### Density, band gap and lattice parameter a in crystals of space group I-42d, calculated values

rev-vdW-DF2 calculations in VASP supply the density, band gap and lattice parameter a for the 7 crystals of space group I-42d of this table. Mean atomic masses come from the chemical formulas, not from the calculations.

<table>
<tr><th>crystal</th><th>density (g/cm³)</th><th>mean atomic mass (u)</th><th>band gap (eV)</th><th>a (Å)</th></tr>
<tr><td>SiSe2</td><td>4.020</td><td>62.0</td><td>2.174</td><td>5.7520</td></tr>
<tr><td>SiO2</td><td>2.272</td><td>20.0</td><td>5.740</td><td>4.8909</td></tr>
<tr><td>InCuSe2</td><td>5.593</td><td>84.1</td><td>0.000</td><td>5.8315</td></tr>
<tr><td>InAgSe2</td><td>5.593</td><td>95.2</td><td>0.000</td><td>6.1444</td></tr>
<tr><td>GeSe2</td><td>4.725</td><td>76.9</td><td>1.170</td><td>5.7129</td></tr>
<tr><td>CdGeAs2</td><td>5.376</td><td>83.7</td><td>0.000</td><td>6.0196</td></tr>
<tr><td>CrS2</td><td>3.023</td><td>38.7</td><td>0.000</td><td>5.1007</td></tr>
</table>

- The largest lattice parameter a is found for InAgSe2 and the smallest for SiO2, with 6.1444 Å and 4.8909 Å.
- As a rule, the mean atomic mass is higher where the lattice parameter a is larger, with some exceptions.
- One exception is SiSe2. It has a larger lattice parameter a than GeSe2, 5.7520 Å against 5.7129 Å, but a lower mean atomic mass, 62.0 u against 76.9 u.
- The 4 crystals that contain selenium have a mean lattice parameter a of 5.8602 Å. The others average 5.3371 Å.